### Results for crystals of space group I-42d: elastic constant C13, mean nearest-neighbour distance and longitudinal speed of sound

This table gives the elastic constant C13, mean nearest-neighbour distance and longitudinal speed of sound of 12 crystals of space group I-42d as calculated with PET-OMat-S+D3(BJ) in UPET.

<table>
<tr><th>crystal</th><th>C13 (GPa)</th><th>mean nearest-neighbour distance (Å)</th><th>longitudinal speed of sound (km/s)</th></tr>
<tr><td>LiBS2</td><td>60</td><td>2.04</td><td>7.21</td></tr>
<tr><td>MgSiP2</td><td>67</td><td>2.31</td><td>7.18</td></tr>
<tr><td>Ti2GaPt2Sb</td><td>120</td><td>2.57</td><td>4.69</td></tr>
<tr><td>LiInS2</td><td>37</td><td>2.41</td><td>4.30</td></tr>
<tr><td>Hf2InPt2Sb</td><td>109</td><td>2.72</td><td>4.29</td></tr>
<tr><td>MgPbP2</td><td>45</td><td>2.55</td><td>4.08</td></tr>
<tr><td>Zn2TeSe</td><td>45</td><td>2.51</td><td>3.96</td></tr>
<tr><td>Cd2SeS</td><td>48</td><td>2.57</td><td>3.78</td></tr>
<tr><td>In2GeTe</td><td>33</td><td>2.71</td><td>3.46</td></tr>
<tr><td>Cd2TeS</td><td>42</td><td>2.62</td><td>3.45</td></tr>
<tr><td>GaAuTe2</td><td>44</td><td>2.67</td><td>3.29</td></tr>
<tr><td>CdPbAs2</td><td>42</td><td>2.67</td><td>3.13</td></tr>
</table>

Crystals with a higher longitudinal speed of sound tend to have a smaller mean nearest-neighbour distance. Hf2InPt2Sb and Cd2TeS go against this tendency: Hf2InPt2Sb has the higher longitudinal speed of sound (4.29 km/s against 3.45 km/s), yet its mean nearest-neighbour distance is larger, 2.72 Å against 2.62 Å. The largest mean nearest-neighbour distance in this set belongs to Hf2InPt2Sb (2.72 Å) and the smallest to LiBS2 (2.04 Å).